Calculations with r2SCAN+D4, performed in the unnamed plane-wave code, provide the band gaps of the 12 crystals with the cubic perovskite structure tabulated below. No calculation is involved in the mean atomic mass, which is fixed by the chemical formula.

| crystal | mean atomic mass (u) | band gap (eV) |
|---|---|---|
| CsHgBr3 | 114.64 | 0.00 |
| CsSnI3 | 126.46 | 0.39 |
| BaSnO3 | 60.81 | 1.65 |
| CsPbI3 | 144.16 | 1.66 |
| CsPbCl3 | 89.29 | 2.41 |
| KNiF3 | 30.96 | 2.47 |
| BaZrO3 | 55.31 | 3.75 |
| RbCdF3 | 50.97 | 3.96 |
| TlCdF3 | 74.76 | 4.28 |
| RbZnF3 | 41.57 | 4.68 |
| BaLiF3 | 40.25 | 7.41 |
| RbCaF3 | 36.51 | 7.47 |

Among the entries, RbCaF3 has the largest band gap, at 7.47 eV, and CsHgBr3 has the smallest band gap, at 0.00 eV. The data suggest an inverse link between band gap and mean atomic mass, in the sense that a lower mean atomic mass is mostly found together with a larger band gap. The trend does not hold for all pairs. The band gap of TlCdF3 is larger than that of KNiF3 (4.28 eV against 2.47 eV), but its mean atomic mass is higher (74.76 u against 30.96 u). With a band gap of 1.65 eV, BaSnO3 is nearly matched by CsPbI3 (1.66 eV) in this respect, yet the mean atomic mass differs markedly, being 60.81 u for BaSnO3 and 144.16 u for CsPbI3.